We calculated the elastic constant C11, mean nearest-neighbour distance and elastic constant C13 for 12 crystals of space group R-3m using PET-OMat-S in UPET, and the results are gathered in the table.

| crystal | C11 (GPa) | mean nearest-neighbour distance (Å) | C13 (GPa) |
|---|---|---|---|
| ZnFe6Si | 241 | 2.414 | 18 |
| KAsS2 | 92 | 2.766 | 26 |
| YTaP2Cl2 | 93 | 2.593 | 49 |
| Y4MgScRh2 | 88 | 3.078 | 52 |
| TiAl2Co | 188 | 2.570 | 65 |
| Cr6GaSi | 285 | 2.476 | 69 |
| HfVSi2 | 205 | 2.539 | 81 |
| Sc5In2N7 | 371 | 2.279 | 88 |
| SiC4 | 603 | 1.610 | 92 |
| AlCo4Ni2Pt | 310 | 2.419 | 94 |
| HfNbSi2 | 189 | 2.608 | 114 |
| Ta2Nb3N5 | 376 | 2.201 | 258 |

The mean nearest-neighbour distance mostly runs against the elastic constant C11. Crystals whose elastic constant C11 is higher generally show a smaller mean nearest-neighbour distance. The trend does not hold for Cr6GaSi compared with ZnFe6Si. Although Cr6GaSi has the higher elastic constant C11, 285 GPa against 241 GPa, its mean nearest-neighbour distance of 2.476 Å is larger than the 2.414 Å of ZnFe6Si. Of all entries, Y4MgScRh2 has the largest mean nearest-neighbour distance (3.078 Å) and SiC4 has the smallest mean nearest-neighbour distance (1.610 Å).